**Calculated longitudinal speed of sound, elastic constant C11 and basal-plane lattice thermal conductivity at 300 K, crystals that contain indium**

The following table holds longitudinal speed of sound, elastic constant C11 and basal-plane lattice thermal conductivity at 300 K of 7 crystals that contain indium, as computed with PBEsol in VASP.

```
crystal,structure,longitudinal speed of sound (km/s),C11 (GPa),basal-plane lattice thermal conductivity at 300 K (W/(m K))
InAlSb2,P-4m2,4.0,86.06,14.12
AlIn2As3,I-4m2,4.5,107.86,16.51
Ga3In2As2P3,R3m,5.0,125.08,17.95
YInN2,P-4m2,5.4,198.19,45.72
Al2InSb3,P3m1,4.2,88.86,14.90
Al2GaIn2P5,R3m,5.9,136.87,33.56
Al2InN3,P3m1,7.7,306.91,98.77
```

The longitudinal speed of sound is highest for Al2InN3 (7.7 km/s) and lowest for InAlSb2 (4.0 km/s). The longitudinal speed of sound and the basal-plane lattice thermal conductivity at 300 K tend to rise together here: a higher longitudinal speed of sound usually comes with a higher basal-plane lattice thermal conductivity at 300 K. Compare Al2GaIn2P5 with YInN2: the longitudinal speed of sound of Al2GaIn2P5 is higher (5.9 km/s against 5.4 km/s), and still its basal-plane lattice thermal conductivity at 300 K is lower, at 33.56 W/(m K) against 45.72 W/(m K).